## Table of Debye temperature and Young's modulus, crystals that contain gallium

The table lists the Debye temperature and Young's modulus of 21 crystals that contain gallium. All values were calculated with SevenNet-l3i5+D3(BJ) in SevenNet 0.13.0.

```
crystal       structure  elastic Debye temperature (K)  Young's modulus (GPa)
Li2Ga2SeS3           C2                         289.17                   49.7
GaInP2             P3m1                         314.56                   83.2
ScGaIn2O6            R3                         483.24                  178.2
Ga2InSb3         P6_3mc                         170.36                   38.0
GaAlAs2            P3m1                         292.16                   73.1
Mg2AlGa3O8         R-3m                         613.86                  199.9
LiGaSe2           I-42d                         222.30                   40.4
Al4GaAsP4           I-4                         437.79                  103.2
Al4GaP5             I-4                         476.31                  108.4
Sc2AlGaSe6           Cm                         238.20                   52.5
MgZnAlGa3O8         R3m                         586.47                  200.9
Li2Ga2Se3S           C2                         240.78                   43.2
GaIn4Sb5            I-4                         156.78                   34.9
ScAlGa2O6            R3                         646.18                  233.6
ScGaIn2O6         P-3m1                         468.40                  165.0
GaAlN2             P3m1                         699.34                  263.9
Mg2Ga2O5         P2_1/m                         492.25                  123.4
Al2GaBi3           Imm2                         126.55                   25.7
LiGaSeS      I2_12_12_1                         266.04                   47.4
Ga3In2N5            R3m                         452.66                  173.4
AlGaBi2O6            R3                         409.29                  174.9
```

A higher Young's modulus usually goes with a higher Debye temperature in this table. Compare AlGaBi2O6 and Al4GaP5. AlGaBi2O6 has the higher Young's modulus, 174.9 GPa against 108.4 GPa. Its Debye temperature, 409.29 K, is still lower than the 476.31 K of Al4GaP5. Mean Young's modulus: 182.3 GPa for the 7 crystals that contain oxygen, 81.2 GPa for the others.